# Net spin moments per atom for a set of crystals of space group Pmmm

This table gathers calculated values of net spin moments per atom for 13 crystals of space group Pmmm. The calculations used PBE and were run in Quantum ESPRESSO 7.5. The crystal structures were relaxed beforehand with PBEsol. The mean atomic mass is not a calculated result but follows directly from the formula.

\begin{tabular}{lrr}
\hline
crystal & net moment per atom (μB) & mean atomic mass (u) \\
\hline
MnFePt2 & 1.79 & 125.2 \\
Sr2MnInO5F & 0.30 & 44.4 \\
MnFeCo2Ni2Pd2 & 1.43 & 69.9 \\
FeCoPt2 & 1.40 & 126.2 \\
FeCoNiPd & 1.39 & 70.0 \\
MnCdTe2 & 0.00 & 105.6 \\
Sr2MnGaO5F & 0.30 & 39.9 \\
Al8Co3Pt5 & 0.15 & 85.5 \\
Fe2CoNi & 1.81 & 57.3 \\
MnCoNiPd & 1.43 & 69.7 \\
HfV2WO8 & 0.28 & 49.4 \\
ScCrH2 & 0.55 & 24.7 \\
Nb2VWO8 & 0.21 & 45.7 \\
\hline
\end{tabular}

The net spin moment per atom ranges from 0.00 μB for MnCdTe2 to 1.81 μB for Fe2CoNi. No clear trend links the net spin moment per atom to the mean atomic mass within this table. With almost equal net spin moments per atom of 1.79 μB and 1.81 μB, MnFePt2 and Fe2CoNi still differ clearly in mean atomic mass: 125.2 u against 57.3 u.